**Computed lattice parameter b and density for a set of crystals of space group Cmcm**

This table contains calculated lattice parameter b and density for 6 crystals of space group Cmcm. Method: RPBE. Code: VASP 6.6.1.

```
crystal  b (Å)  density (g/cm³)
NbP       8.95              6.6
NbC      10.36              6.9
NbB       8.79              7.4
MoB       8.57              8.4
TaB       8.76             13.8
WB        8.54             15.2
```

The table shows a broad inverse relation between lattice parameter b and density: a larger lattice parameter b usually accompanies a lower density. An exception is NbC: its lattice parameter b is larger than that of NbP (10.36 Å against 8.95 Å), yet its density is higher (6.9 g/cm³ against 6.6 g/cm³).